We run PET-OMAD-S calculations in UPET on 10 crystals that contain thallium and collect their elastic constant C12, maximum zone-centre phonon frequency without LO shift, elastic constant C33 and formation energy in the table below.

| crystal | structure | C12 (GPa) | max. phonon at Γ, no LO shift (cm⁻¹) | C33 (GPa) | formation energy (eV/atom) |
|---|---|---|---|---|---|
| LaTlAsCl | R3m | 24.24 | 172.5 | 26 | -1.2243 |
| Cs2InTlCl6 | P4/mmm | 11.87 | 253.9 | 46 | -1.4234 |
| Tl2IBr | P4/mmm | 23.62 | 64.7 | 47 | -0.7783 |
| Cs2GaTlCl6 | P4/mmm | 15.25 | 247.8 | 49 | -1.3858 |
| AlTlSb2 | P-4m2 | 21.63 | 292.0 | 58 | 0.0447 |
| Sr2TlCdHg4 | R-3m | 32.78 | 123.3 | 60 | -0.4298 |
| InTlCu2Se4 | I-4 | 49.90 | 200.9 | 73 | -0.3033 |
| Tl2PdSi2 | P-3m1 | 34.70 | 452.8 | 99 | 0.1483 |
| TlCN2 | P6_3/mmc | 32.97 | 1927.5 | 104 | 0.3594 |
| Y2TlP3 | P-6m2 | 51.00 | 275.1 | 157 | -0.8001 |

Y2TlP3 has the highest elastic constant C12 in the table, 51.00 GPa, and Cs2InTlCl6 has the lowest, 11.87 GPa. If we compare any two crystals, the one with the higher elastic constant C12 most often has the higher elastic constant C33 as well. Take LaTlAsCl and Cs2GaTlCl6. The elastic constant C12 of LaTlAsCl is higher, 24.24 GPa against 15.25 GPa, but its elastic constant C33, 26 GPa, is lower than that of Cs2GaTlCl6, 49 GPa. Group the 3 crystals that contain chlorine together, and their mean elastic constant C12 comes to 17.12 GPa. The rest come to 35.23 GPa.